In this experiment 8 crystals that contain yttrium were calculated with PBEsol in SIESTA, and their density, mean nearest-neighbour distance and band gap are set out below. The mean atomic mass is fixed by the composition and is not an outcome of the calculations.

```
crystal	density (g/cm³)	mean nearest-neighbour distance (Å)	band gap (eV)	mean atomic mass (u)
YCd (CsCl type)	6.792	3.1738	0.00	100.7
YAgSe2 (P2_12_12_1)	6.234	2.7101	1.02	88.7
Y2AlGa2N5 (R-3m)	6.116	2.2074	0.89	41.4
YB2 (P6/mmm)	5.166	2.1590	0.00	36.8
YGa2N3 (Cmcm)	6.499	2.0403	0.51	45.1
Y3AlO6 (R3)	5.179	2.0343	4.59	39.0
YAl2Ga4InN8 (Cm)	5.402	1.9483	1.64	40.5
YCuO2 (P6_3/mmc)	5.046	1.9312	2.67	46.1
```

Sorting the table by density shows the mean nearest-neighbour distance increasing for the most part. A departure from this is found for YGa2N3 and Y2AlGa2N5. Although the density of YGa2N3 is higher (6.499 g/cm³ versus 6.116 g/cm³), its mean nearest-neighbour distance is smaller (2.0403 Å versus 2.2074 Å). The same holds for YAl2Ga4InN8 relative to YB2. Its density is higher (5.402 g/cm³ against 5.166 g/cm³), while its mean nearest-neighbour distance is smaller (1.9483 Å against 2.1590 Å). The mean nearest-neighbour distance ranges from 1.9312 Å for YCuO2 to 3.1738 Å for YCd.

Band gaps obtained with PBEsol tend to be smaller than the measured gaps.